**Computed formation energy, maximum zone-centre phonon frequency without LO shift and volume per atom for crystals that contain iodine**

We calculated the formation energy, maximum zone-centre phonon frequency without LO shift and volume per atom of 13 crystals that contain iodine with MACE-MPA-0+D3(BJ), using MACE, and collected the results in the table.

| crystal | formation energy (eV/atom) | max. phonon at Γ, no LO shift (cm⁻¹) | volume per atom (Å³) |
|---|---|---|---|
| CdHgI4 (P-4m2) | -0.737 | 158.0 | 40.1 |
| In2IBrO2 (P4mm) | -1.289 | 522.4 | 20.7 |
| LiInI2Br2 (P2/m) | -1.218 | 252.3 | 30.3 |
| InAgI2Br2 (P2/m) | -0.808 | 185.5 | 31.5 |
| HfTiI8 (C2) | -1.189 | 248.3 | 38.5 |
| NbIBrO (C2) | -1.665 | 477.4 | 26.2 |
| CdPbI4 (P2/m) | -0.925 | 120.4 | 38.5 |
| LiI (wurtzite) | -1.471 | 315.1 | 30.9 |
| BiSbI6 (P312) | -0.767 | 160.8 | 41.6 |
| La2HSe2I (Pmm2) | -1.684 | 1171.4 | 27.5 |
| La2I3Cl3 (Amm2) | -2.267 | 223.4 | 31.8 |
| CuI (wurtzite) | -0.313 | 151.6 | 26.6 |
| SnPbI6 (R3) | -0.782 | 150.1 | 41.5 |

In most cases a crystal with a higher formation energy than another has a lower maximum zone-centre phonon frequency without LO shift. La2I3Cl3 and In2IBrO2 break the rule: In2IBrO2 has a higher formation energy (-1.289 eV/atom against -2.267 eV/atom) and still a higher maximum zone-centre phonon frequency without LO shift (522.4 cm⁻¹ against 223.4 cm⁻¹). Compare NbIBrO and La2HSe2I: the formation energy is almost equal (-1.665 eV/atom against -1.684 eV/atom), while the maximum zone-centre phonon frequency without LO shift is 477.4 cm⁻¹ against 1171.4 cm⁻¹. Among these crystals, La2I3Cl3 has the lowest formation energy (-2.267 eV/atom) and CuI the highest (-0.313 eV/atom).